**Crystals of space group I4/mmm that contain ruthenium: lattice parameter c, maximum zone-centre phonon frequency without LO shift and density**

Each row is one of 6 crystals of space group I4/mmm that contain ruthenium. The lattice parameter c, maximum zone-centre phonon frequency without LO shift and density come from calculations with HSE06. The program was the unnamed code.

| crystal | c (Å) | max. phonon at Γ, no LO shift (cm⁻¹) | density (g/cm³) |
|---|---|---|---|
| RuMo2 | 9.2651 | 298 | 10.87 |
| Nb2Ru | 9.6754 | 280 | 9.73 |
| Ta2Ru | 9.8173 | 216 | 15.62 |
| Al4Co2RhRu | 11.5407 | 442 | 7.34 |
| Al4Co2CuRu | 12.4846 | 400 | 6.69 |
| Al4Co2AgRu | 12.7748 | 400 | 7.08 |

Here density and maximum zone-centre phonon frequency without LO shift mostly move in opposite directions. A higher density usually comes with a lower maximum zone-centre phonon frequency without LO shift. Al4Co2RhRu is an exception. Its density is higher than that of Al4Co2CuRu (7.34 g/cm³ against 6.69 g/cm³). Yet its maximum zone-centre phonon frequency without LO shift is higher: 442 cm⁻¹ against 400 cm⁻¹.